**Band gaps of crystals of space group Pm that contain tin**

Band gaps, calculated with revTPSS in VASP, for 8 crystals of space group Pm that contain tin. Values are below. Before these runs, all structures were relaxed with PBEsol. Mean atomic mass here is a formula value, not an output of the runs.

| crystal | band gap (eV) | mean atomic mass (u) |
|---|---|---|
| Ni4Pt4Ge3Sn5 | 0.0 | 114.16 |
| Sn4Te3S | 0.0 | 111.21 |
| SiGeSnN4 | 1.8 | 39.35 |
| Si2GeSn3N8 | 1.2 | 42.64 |
| SiGe2SnO8 | 1.9 | 35.00 |
| NiAg4PdSn2 | 0.0 | 104.25 |
| WSnO5 | 0.4 | 54.65 |
| Sr4Ca4GeSn3 | 0.3 | 78.30 |

As mean atomic mass goes up, band gap mostly goes down. A few rows do not fit. Split the table. The 3 crystals that contain silicon have a mean band gap of 1.6 eV. The remaining ones have 0.1 eV.